Point defects in crystals that contain boron compared by maximum gap near the Fermi level and maximum atomic spin moment

For 15 point defects in crystals that contain boron, the table gives maximum gap near the Fermi level and maximum atomic spin moment as calculated with mBJ in VASP 6.6.1. The crystal structures were relaxed beforehand with another method, r2SCAN.

| crystal | crystal structure | defect | max. gap near the Fermi level (eV) | max. spin moment of an atom (μB) |
|---|---|---|---|---|
| AlBO3 | R-3c | Ni-doped, cell of 40 atoms | 4.1 | 1.27 |
| RhBO3 | R-3c | Ru-doped, cell of 40 atoms | 1.8 | 0.85 |
| B6PN5 | R3 | B-on-P antisite, cell of 48 atoms | 3.0 | 0.55 |
| Al2GaB3N6 | P31m | B vacancy, cell of 35 atoms | 3.2 | 0.55 |
| BN | wurtzite | N vacancy, cell of 47 atoms | 3.5 | 0.43 |
| B2PN | R3m | P vacancy, cell of 51 atoms | 1.8 | 0.41 |
| InBO3 | R-3c | In vacancy, cell of 39 atoms | 3.8 | 0.40 |
| Al3B4N7 | R3m | 4.76% C | 1.8 | 0.39 |
| Al2B3N5 | R3m | Pb-doped, cell of 40 atoms | 1.5 | 0.31 |
| Ca3LiMgB3N6 | R-3m | C-doped, cell of 28 atoms | 1.5 | 0.31 |
| Al3B5N8 | Cm | Ge-doped, cell of 32 atoms | 2.3 | 0.21 |
| In2B3N5 | Imm2 | 10% C | 1.7 | 0.20 |
| AlBAs2 | I2_12_12_1 | As vacancy (site 3 of 3), cell of 31 atoms | 0.8 | 0.17 |
| RbMgBO3 | P6_3/mmc | Mg vacancy, cell of 35 atoms | 6.5 | 0.17 |
| BPO4 | I-4 | Cd-doped, cell of 30 atoms | 8.2 | 0.16 |

Across the table, the maximum gap near the Fermi level and the maximum atomic spin moment vary without a clear connection.